# Maximum zone-centre phonon frequency without LO shift, density and birefringence for a set of crystals of space group R-3 that contain fluorine

We report the maximum zone-centre phonon frequency without LO shift, density and birefringence of 7 crystals of space group R-3 that contain fluorine, calculated at the PBE level with Quantum ESPRESSO. Unlike the other columns, the mean atomic mass comes from the formula alone.

```
crystal  max. phonon at Γ, no LO shift (cm⁻¹)  density (g/cm³)  mean atomic mass (u)  birefringence, extraordinary less ordinary index
NaAsF6                                 644.69             2.77                    26                                             0.000
CaSnF6                                 585.82             2.96                    34                                             0.001
AlGaF6                                 653.67             3.61                    26                                             0.003
LiAsF6                                 641.67             3.10                    24                                             0.004
CsBiF6                                 509.74             4.46                    57                                             0.010
CaPtF6                                 595.99             4.44                    44                                             0.022
CdPtF6                                 576.49             5.82                    53                                             0.048
```

- We find the lowest birefringence for NaAsF6, 0.000, and the highest for CdPtF6, 0.048.
- Where the density is higher, the birefringence is usually higher too.
- This does not hold for AlGaF6 and LiAsF6: AlGaF6 has the higher density (3.61 g/cm³ against 3.10 g/cm³), but its birefringence is lower (0.003 against 0.004).